Calculations with AM05 in SIESTA were made for 12 crystals of space group Cmmm, and the volume per atom, density and Fermi velocity obtained from them are listed below. No calculation was needed for the mean atomic mass, which was obtained from the formula of each crystal.

```
crystal  volume per atom (Å³)  density (g/cm³)  mean Fermi velocity (×10⁵ m/s)  mean atomic mass (u)
Pt3Rh                  14.541            19.65                             3.4                 172.0
PdPt3                  14.718            19.51                             3.3                 172.9
CuPt3                  14.110            19.09                             5.1                 162.2
AgRe                   15.577            15.67                             5.7                 147.0
AgW                    16.154            14.99                             5.6                 145.9
NbWMo2                 15.923            12.22                             7.5                 117.2
TaNbMo2                16.331            11.84                             6.3                 116.4
HfSi                   16.943            10.12                             5.2                 103.3
NiCu3                  10.988             9.42                             5.5                  62.3
TiNbMo2                15.909             8.68                             4.1                  83.2
SrLa                   41.785             4.50                             2.5                 113.3
TiSi                   14.116             4.47                             4.4                  38.0
```

The values of the Fermi velocity spanned the range between SrLa, with 2.5 ×10⁵ m/s, and NbWMo2, with 7.5 ×10⁵ m/s. Between the Fermi velocity and the volume per atom, no clear relation could be made out for these crystals.